### Calculated formation energy, density, mean nearest-neighbour distance and band gap of crystals of space group I4/mmm that contain oxygen

This table gives formation energy, density, mean nearest-neighbour distance and band gap for 10 crystals of space group I4/mmm that contain oxygen. Calculations done in GPAW 26.7.0 at the PBEsol level.

| crystal | formation energy (eV/atom) | density (g/cm³) | mean nearest-neighbour distance (Å) | band gap (eV) |
|---|---|---|---|---|
| Ba2PdPbO4 | -1.7215 | 7.86 | 2.275 | 0.0 |
| SiO2 | -2.7542 | 1.86 | 1.619 | 5.4 |
| Hf2TiP2O | -1.4600 | 8.67 | 2.277 | 0.0 |
| RbCuO | -0.9342 | 4.27 | 2.159 | 1.1 |
| La2CrO4 | -2.8380 | 7.20 | 2.081 | 0.0 |
| Ca2CoCl2O2 | -2.1035 | 3.71 | 2.274 | 0.0 |
| NaCuO | -0.9604 | 3.79 | 2.007 | 1.3 |
| KCuO | -0.9635 | 3.41 | 2.111 | 1.3 |
| Ba2IrO4 | -1.9638 | 8.36 | 2.199 | 0.0 |
| BaCu2O2 | -1.0000 | 7.35 | 2.324 | 0.0 |

Largest value of density is for Hf2TiP2O (8.67 g/cm³). Smallest is for SiO2 (1.86 g/cm³). Crystals with a higher density mostly have a smaller band gap. Not without exceptions.

Not all pairs follow. For RbCuO, density is 4.27 g/cm³ and band gap is 1.1 eV. For Ca2CoCl2O2, density is 3.71 g/cm³ and band gap is 0.0 eV. So the higher density comes with the larger band gap here. Mean density for the 3 crystals that contain barium: 7.86 g/cm³. For the rest: 4.70 g/cm³. Series with one element swapped down its group: NaCuO 3.79 g/cm³, KCuO 3.41 g/cm³, RbCuO 4.27 g/cm³. Density has no consistent trend.